### Calculated minimum direct gap and formation energy of crystals that contain oxygen

This table covers 13 crystals that contain oxygen. For each it gives minimum direct gap and formation energy, as calculated with PBEsol using GPAW.

| crystal | structure | minimum direct gap (eV) | formation energy (eV/atom) |
|---|---|---|---|
| Y2Ge2O7 | Fd-3m | 3.54 | -2.74 |
| Zr2AlTlO6 | Amm2 | 3.06 | -2.64 |
| BaCaWMoO8 | I-4 | 3.77 | -2.61 |
| Hf2SnPb3O9 | P3m1 | 2.93 | -2.21 |
| TaBrO2 | P4/mmm | 2.08 | -2.13 |
| AlBiO3 | P4mm | 2.38 | -2.13 |
| W3TeO12 | Amm2 | 1.35 | -1.86 |
| TaVSb2O10 | Amm2 | 1.38 | -1.81 |
| WTeO6 | R-3 | 2.44 | -1.55 |
| CdGeO3 | R-3 | 1.78 | -1.53 |
| Sn2PbO3 | P2_1/m | 1.53 | -1.28 |
| Cs3Rb5O4 | R3m | 0.58 | -0.99 |
| Ag2TeO3 | C2/m | 0.91 | -0.48 |

Of these crystals, BaCaWMoO8 has the largest minimum direct gap, at 3.77 eV. Cs3Rb5O4 has the smallest minimum direct gap, at 0.58 eV. Crystals with a larger minimum direct gap mostly have a lower formation energy. One exception is CdGeO3 against W3TeO12. CdGeO3 has the larger minimum direct gap (1.78 eV against 1.35 eV), but its formation energy is higher: -1.53 eV/atom against -1.86 eV/atom.